## Crystals of the CdI2 type: minimum optical phonon frequency and lattice parameter c

Using UPET 0.3.1, the minimum optical phonon frequency and lattice parameter c were calculated at the PET-MAD-S 1.6 level for 17 crystals of the CdI2 type, and the values are summarised in the following table.

```
crystal  min. optical phonon at Γ (cm⁻¹)  c (Å)
W2Mo                               159.7   2.75
WMo2                               158.5   2.75
Ta2C                               109.4   4.93
Ag2O                               118.8   4.95
PdTe2                               79.6   5.25
BaSi2                              136.1   5.36
Al2Ni                              189.1   6.03
NbMo2                               86.5   6.21
In2Cu                               61.5   6.24
Al2Cu                              157.2   6.25
Cu2Ir                               86.0   6.30
Cu2Ru                               99.7   6.41
Al2Ga                               73.0   6.85
Al2Ge                               56.3   6.86
Al2In                               51.4   7.28
Al2Pb                               18.7   7.36
Mg2Pb                               63.1   7.51
```

Crystals with a larger lattice parameter c generally have a lower minimum optical phonon frequency. This tendency is not without exceptions. Al2Cu has a larger lattice parameter c than PdTe2 (6.25 Å against 5.25 Å), yet its minimum optical phonon frequency is higher (157.2 cm⁻¹ against 79.6 cm⁻¹). A further exception is Al2Ni: its lattice parameter c of 6.03 Å is larger than that of Ta2C (4.93 Å), yet its minimum optical phonon frequency, 189.1 cm⁻¹, is higher than the 109.4 cm⁻¹ found for Ta2C.